The table lists the formation energy, volume per atom and density of 10 crystals that contain palladium. The values were calculated with LDA in the unnamed plane-wave code. The mean atomic mass depends only on the formula. The calculations do not affect it. Not every crystal listed here is known to be possible to make. Calculations of this kind cannot decide this, and some of the crystals exist only on paper.

| crystal | structure | mean atomic mass (u) | formation energy (eV/atom) | volume per atom (Å³) | density (g/cm³) |
|---|---|---|---|---|---|
| NiPdSi2 | P2_1/m | 55.32 | −0.604 | 12.933 | 7.10 |
| CoPdTe4 | P2/m | 112.63 | −0.322 | 22.262 | 8.40 |
| Pd4PtRuSi6 | I-42m | 74.20 | −0.226 | 15.294 | 8.06 |
| PdC6 | P6/mmm | 25.50 | 0.347 | 9.159 | 4.62 |
| CoPdSi | P-62m | 64.48 | −0.577 | 11.900 | 9.00 |
| Co2Pd2SiGe | P-6m2 | 71.90 | −0.245 | 12.318 | 9.69 |
| AuPdSn8 | C222 | 125.31 | −0.207 | 23.521 | 8.85 |
| NiPdGe2 | Pmc2_1 | 77.59 | −0.440 | 14.082 | 9.15 |
| PdPtSiGe | Cm | 100.55 | −0.608 | 15.068 | 11.08 |
| PdPt3Te5Se3 | R3 | 130.55 | −0.288 | 21.620 | 10.03 |

The table shows a tendency. The larger the volume per atom, the higher the mean atomic mass, in most cases. NiPdSi2 and CoPdSi are an exception. NiPdSi2 has the larger volume per atom (12.933 Å³ against 11.900 Å³). Yet its mean atomic mass is lower, at 55.32 u against 64.48 u. The 5 crystals that contain silicon have a mean volume per atom of 13.503 Å³. The others have a mean of 18.129 Å³.